This entry collects the Poisson's ratio, Debye temperature, static permittivity and longitudinal speed of sound of 12 crystals that contain germanium. All values come from r2SCAN calculations run in the unnamed plane-wave code.

```
crystal            Poisson's ratio  elastic Debye temperature (K)  static relative permittivity  longitudinal speed of sound (km/s)
Si5GeN8 (I-4)               0.2552                            969                           9.1                                10.9
GeC (zinc blende)           0.1673                            752                          10.5                                 8.3
MgGeO3 (R-3)                0.2594                            723                          10.2                                 8.2
SiGeN2O (P2_1)              0.1868                            654                           6.5                                 7.5
Sc2SiGeO7 (Cm)              0.3170                            604                          10.7                                 8.0
HfGeO4 (Cmmm)               0.2791                            587                          20.0                                 7.1
Ge2N2O (Cmc2_1)             0.1934                            520                           7.1                                 6.2
Ge2SnN4 (I-42d)             0.2881                            520                          14.3                                 6.6
ZnGeP2 (I-42d)              0.2309                            443                          12.2                                 6.2
Th2SiGeO8 (I-4m2)           0.3498                            402                          13.3                                 6.0
ThGeO4 (I4_1/amd)           0.3501                            387                          13.7                                 5.9
Ge3SnSe8 (C2)               0.2411                            169                           9.4                                 2.7
```

As a rule, though with exceptions, a crystal whose Poisson's ratio is higher also has a higher static permittivity. Compare Si5GeN8 with GeC. The former has the higher Poisson's ratio, 0.2552 against 0.1673, but its static permittivity is lower, 9.1 against 10.5. Averaged over the 4 crystals that contain nitrogen, the static permittivity is 9.2, against 12.5 for the rest.